I ran PET-OMat-S calculations in UPET 0.3.1 on 15 crystals that contain niobium to get their volume per atom and density. The table gives the results. Unlike the other columns, the mean atomic mass needs no calculation, since the formula fixes it.

```
crystal,mean atomic mass (u),volume per atom (Å³),density (g/cm³)
Li2NbBiSe6 (P4/m),78.96,26.52,4.94
Ta3Nb2VAs3P3 (C2),91.44,16.53,9.18
Hf3Ti4NbSi8 (Pmm2),65.28,16.10,6.73
Li2NbBiO6 (Amm2),41.18,15.46,4.42
NbSi2 (P6_222),49.69,14.80,5.57
NbMn (Cmmm),73.92,14.75,8.32
NbNi (Pmma),75.80,14.38,8.75
HfNb2WO8 (C2/m),56.34,12.57,7.44
Ta2NbCr3N6 (P31m),57.90,12.01,8.01
Nb2CN (Imm2),52.96,11.43,7.69
Ta3Nb2VN6 (P31m),71.97,11.34,10.54
ZrTiNb4N6 (C2),49.56,11.00,7.48
Hf3Nb2SiN6 (P-3m1),69.45,10.94,10.55
TaNb3N4 (Imm2),64.46,10.88,9.83
Hf2Ti2NbN5 (Cm),61.57,10.82,9.45
```

Of all entries, Li2NbBiSe6 comes out with the largest volume per atom (26.52 Å³), while Hf2Ti2NbN5 has the smallest (10.82 Å³). Crystals with a higher density mostly have a smaller volume per atom, though not without exceptions. An exception I find is Ta3Nb2VAs3P3, whose density (9.18 g/cm³) is higher than that of HfNb2WO8 (7.44 g/cm³) while its volume per atom (16.53 Å³) is larger than that of HfNb2WO8 (12.57 Å³). Ta3Nb2VAs3P3 has the larger volume per atom of the two and is still denser than HfNb2WO8. The reason is that its atoms are heavier on average: 91.44 u against 56.34 u. For the 7 entries that contain nitrogen, the mean volume per atom comes to 11.20 Å³, compared with 16.39 Å³ for all others.

I cannot tell from these calculations whether every one of these crystals can be made. Some are known only on paper.